This entry collects formation energy and band gap for 8 crystals of 5 elements. The values come from PBE calculations carried out in VASP. PBE tends to give band gaps below the measured values.

| crystal | formation energy (eV/atom) | band gap (eV) |
|---|---|---|
| HfSiGeSnO8 (Cm) | -2.267 | 2.271 |
| MgIn2Cd2SiO8 (Cm) | -1.765 | 1.046 |
| AlGaIn3P3N2 (Cm) | -0.205 | 0.000 |
| NaScAg2AsP (P321) | -0.537 | 0.000 |
| AlGaIn2As2N2 (Pm) | -0.162 | 0.000 |
| Cd3Hg3TeSe2S3 (P31m) | -0.367 | 0.000 |
| Ba2Ca2LiMg3Zn4 (Pm) | -0.121 | 0.000 |
| TiNbAl4CuRu (Pmm2) | -0.308 | 0.000 |

On the whole, the formation energy tends to be lower where the band gap is larger. Among the 3 crystals that contain aluminium, the formation energy averages -0.225 eV/atom. Among the remaining crystals it averages -1.011 eV/atom. The formation energy is highest for Ba2Ca2LiMg3Zn4, at -0.121 eV/atom, and lowest for HfSiGeSnO8, at -2.267 eV/atom.